# Crystals of space group I4/mmm: density, mean nearest-neighbour distance and formation energy

The table lists density, mean nearest-neighbour distance and formation energy for 12 crystals of space group I4/mmm. All values were calculated with SevenNet-0 in SevenNet.

| crystal | density (g/cm³) | mean nearest-neighbour distance (Å) | formation energy (eV/atom) |
|---|---|---|---|
| Mg6HgO7 | 5.1 | 2.10 | −2.279 |
| SrFe2P2 | 5.2 | 2.40 | −0.882 |
| BaNi2P2 | 5.7 | 2.48 | −0.804 |
| BaFe2P2 | 5.7 | 2.43 | −0.890 |
| CaFe2As2 | 6.0 | 2.48 | −0.576 |
| LaFe2Si2 | 6.3 | 2.47 | −0.663 |
| Zr2Pb3Se7 | 6.5 | 2.76 | −0.769 |
| Zr2Cu | 7.0 | 2.87 | −0.107 |
| BaPd2As2 | 7.6 | 2.78 | −0.791 |
| La2Bi | 7.8 | 3.36 | −0.760 |
| Hf2Si3N5 | 8.5 | 1.84 | −0.706 |
| TaW2 | 18.1 | 2.74 | −0.226 |

In most cases, the density is higher when the formation energy is higher. This is a tendency, not a law. One exception is CaFe2As2 compared with BaPd2As2. The formation energy of CaFe2As2 is higher (−0.576 eV/atom against −0.791 eV/atom). Its density, 6.0 g/cm³, is still lower than the 7.6 g/cm³ of BaPd2As2. Compare the two ends. TaW2 shows the highest density, 18.1 g/cm³. Mg6HgO7 shows the lowest density, 5.1 g/cm³.